### Crystals that contain copper and their density, density of states near the Fermi level and mean nearest-neighbour distance

Here we collect the density, density of states near the Fermi level and mean nearest-neighbour distance of 9 crystals that contain copper. The values come from calculations with r2SCAN, run in VASP 6.6.1. The mean atomic mass is set by the formula of each crystal. The calculations do not affect it.

| crystal | density (g/cm³) | DOS within 0.2 eV of the Fermi level (states/eV per atom) | mean nearest-neighbour distance (Å) | mean atomic mass (u) |
|---|---|---|---|---|
| Al3Cu (I4/mmm) | 4.08 | 0.3 | 2.7444 | 36 |
| MgCdCu2O4 (P4mm) | 5.11 | 0.2 | 1.9906 | 41 |
| AlCu (WC type) | 5.68 | 0.2 | 2.5691 | 45 |
| Cu2O (antifluorite) | 7.17 | 1.3 | 2.2078 | 48 |
| Al3Cu2Ru (Fmm2) | 6.29 | 0.4 | 2.4193 | 52 |
| SrCu4CS (P-6m2) | 5.29 | 0.2 | 2.0948 | 55 |
| SrCu2P2 (I4/mmm) | 5.52 | 0.2 | 2.5466 | 55 |
| Cu3Mo (P-6m2) | 9.28 | 0.6 | 2.5612 | 72 |
| Nb4Cu3 (P6/mmm) | 8.78 | 0.9 | 2.5630 | 80 |

The density and the density of states near the Fermi level tend to rise together. A higher density usually goes with a higher density of states near the Fermi level. AlCu and Al3Cu break the pattern. The density is 5.68 g/cm³ for AlCu and 4.08 g/cm³ for Al3Cu. The density of states near the Fermi level is 0.2 states/eV per atom for AlCu and 0.3 states/eV per atom for Al3Cu, so that of AlCu is lower.